# The minimum optical phonon frequency, volume per atom and effective hole mass of crystals of space group Cmm2 as calculated

This table holds calculated minimum optical phonon frequency, volume per atom and effective hole mass for 9 crystals of space group Cmm2. I ran the calculations in VASP at the PBEsol level.

| crystal | min. optical phonon at Γ (cm⁻¹) | volume per atom (Å³) | hole mass (mₑ) |
|---|---|---|---|
| TiSiSn2O8 | 130.40 | 10.578 | 1.6 |
| HfSiSn2O8 | 97.20 | 11.078 | 1.6 |
| Hf2SiGeO8 | 77.06 | 10.432 | 2.0 |
| Zr2GeSnO8 | 71.35 | 11.768 | 1.9 |
| ZnCd3Se2S2 | 44.22 | 24.925 | 0.2 |
| TaAg3Te2Se2 | 38.25 | 29.798 | 0.5 |
| TaAu3Te2Se2 | 34.90 | 28.342 | 0.3 |
| NbCu3S2O2 | -107.65 | 18.351 | 1.3 |
| Ta2MoO8 | -300.68 | 13.804 | 2.4 |

In most pairs of crystals, the one with the larger effective hole mass has the smaller volume per atom. One deviation concerns Ta2MoO8 and TiSiSn2O8: with 2.4 mₑ against 1.6 mₑ, Ta2MoO8 has the larger effective hole mass, yet its volume per atom, 13.804 Å³, is larger than the 10.578 Å³ of TiSiSn2O8. In the phonon table, negative frequencies stand for imaginary ones. An imaginary frequency means that the structure is not stable in this form.